Table of crystals of space group Fmm2 that contain chlorine with lattice parameter c and mean nearest-neighbour distance

The table lists 10 crystals of space group Fmm2 that contain chlorine. For each crystal it gives the lattice parameter c and mean nearest-neighbour distance. All values were calculated with PBE in VASP.

```
crystal        c (Å)  mean nearest-neighbour distance (Å)
Rb2SnBr3Cl3   10.767                                2.825
Rb2HfI3Cl3    11.500                                2.916
Cs2Au2Br3Cl3  10.924                                2.704
Cd3Br3ClF2    11.533                                2.427
Cu2SnP2Cl2    13.032                                2.344
Cu3SbP2Cl2    12.050                                2.327
Cu3AsP2Cl2    12.311                                2.310
Cu3BiP2Cl2    12.322                                2.340
K2WBr3Cl3     10.364                                2.706
Na3VSb2Cl2    11.351                                2.603
```

Rb2HfI3Cl3 has the largest mean nearest-neighbour distance in the table, at 2.916 Å. Cu3AsP2Cl2 has the smallest, at 2.310 Å. Crystals with a larger lattice parameter c mostly have a smaller mean nearest-neighbour distance. This is a tendency, not a strict rule. An exception: Rb2HfI3Cl3 has a lattice parameter c of 11.500 Å, above the 10.924 Å of Cs2Au2Br3Cl3. Its mean nearest-neighbour distance, 2.916 Å, is larger than the 2.704 Å of Cs2Au2Br3Cl3. In the series Cu3AsP2Cl2 2.310 Å, Cu3SbP2Cl2 2.327 Å, Cu3BiP2Cl2 2.340 Å, one element moves down its group. The mean nearest-neighbour distance increases every time.